Below are calculated values of bulk modulus and mean nearest-neighbour distance for 6 crystals of space group P-3m1. The calculations used LDA in SIESTA 5.4.2.

```
crystal	bulk modulus (GPa)	mean nearest-neighbour distance (Å)
Sc2InN3	215.34	2.232
MgCd2F6	125.54	2.182
SiGe	82.15	2.391
Ga2Ge2S5	54.55	2.499
Mg3Bi2	43.28	2.945
ZrTiSe4	45.67	2.604
```

Sc2InN3 has the highest bulk modulus in the table, at 215.34 GPa. Mg3Bi2 has the lowest, at 43.28 GPa. In this table, the bulk modulus tends to be lower where the mean nearest-neighbour distance is larger. Sc2InN3 and MgCd2F6 do not fit the tendency. The mean nearest-neighbour distance is 2.232 Å for Sc2InN3 and 2.182 Å for MgCd2F6. The bulk modulus is 215.34 GPa for Sc2InN3 and 125.54 GPa for MgCd2F6, so the bulk modulus of Sc2InN3 is higher.